We calculate the minimum direct gaps of 6 crystals of space group Imm2 that contain phosphorus with SCAN, using VASP 6.6.1, and collect the results in the table below. All calculations use geometries relaxed beforehand with r2SCAN. You do not need a calculation for the mean atomic mass, since the formula already gives it.

```
crystal	minimum direct gap (eV)	mean atomic mass (u)
Al2BAsP2	1.723	34
In3As2P	0.193	88
AlIn2As2P	0.893	73
P3N5	3.896	20
B3P2N	1.427	18
Al5AsP4	1.750	33
```

The minimum direct gap is largest for P3N5, at 3.896 eV, and smallest for In3As2P, at 0.193 eV. Sort the table by minimum direct gap, and the mean atomic mass mostly decreases along it. Al5AsP4 does not fit this tendency: its minimum direct gap is larger than that of B3P2N (1.750 eV against 1.427 eV), yet its mean atomic mass is higher, 33 u against 18 u.